## Minimum direct gap, ionisation energy and electron affinity of films that contain silicon

The table lists minimum direct gap, ionisation energy and electron affinity for 6 films that contain silicon, all calculated at the HSE06 level with Quantum ESPRESSO 7.5. Structures used here were first relaxed at the PBE level.

| crystal | crystal structure | film | minimum direct gap (eV) | ionisation energy (eV) | electron affinity (eV) |
|---|---|---|---|---|---|
| Si3F(111) | – | 10 Å, H-capped, F at the surface | 2.104 | 7.301 | 5.711 |
| Si3Cl(111) | – | 10 Å, H-capped, Cl at the surface | 2.254 | 6.313 | 4.685 |
| TiSi3C4(11-20) | P3m1 | 7.8 Å | 1.530 | 5.131 | 3.602 |
| Si3Br(111) | – | 10 Å, H-capped, Br at the surface | 2.221 | 5.905 | 4.330 |
| Si3H(111) | – | 10 Å, H-capped, H at the surface | 2.488 | 5.218 | 3.425 |
| SiC(10-10) | P6_3mc | 10.7 Å, H-capped | 3.604 | 5.593 | 1.989 |

Broadly, where the electron affinity is larger, the ionisation energy is higher too. TiSi3C4(11-20) and SiC(10-10) go against this: TiSi3C4(11-20) has the larger electron affinity (3.602 eV against 1.989 eV), yet its ionisation energy is lower, 5.131 eV against 5.593 eV.